# Calculated mean nearest-neighbour distance and maximum atomic spin moment in crystals of space group I-4m2

Calculations with PBEsol in Quantum ESPRESSO gave mean nearest-neighbour distance and maximum atomic spin moment for 8 crystals of space group I-4m2. The table collects the results.

```
crystal	mean nearest-neighbour distance (Å)	max. spin moment of an atom (μB)
RbMnTe2	2.88	3.76
MnPtSb	2.67	3.88
CaCoAgAs2	2.63	0.98
Co2PtIr	2.60	1.60
Mg2VBiN4	2.15	0.86
VWCN	2.08	0.37
Cd2Co3O5	2.00	2.37
HfVO4	1.95	0.81
```

The table shows a tendency. As the mean nearest-neighbour distance grows, the maximum atomic spin moment mostly grows as well. Compare CaCoAgAs2 with Cd2Co3O5. The mean nearest-neighbour distance of CaCoAgAs2 is larger: 2.63 Å against 2.00 Å. The maximum atomic spin moment of CaCoAgAs2 is smaller: 0.98 μB against 2.37 μB.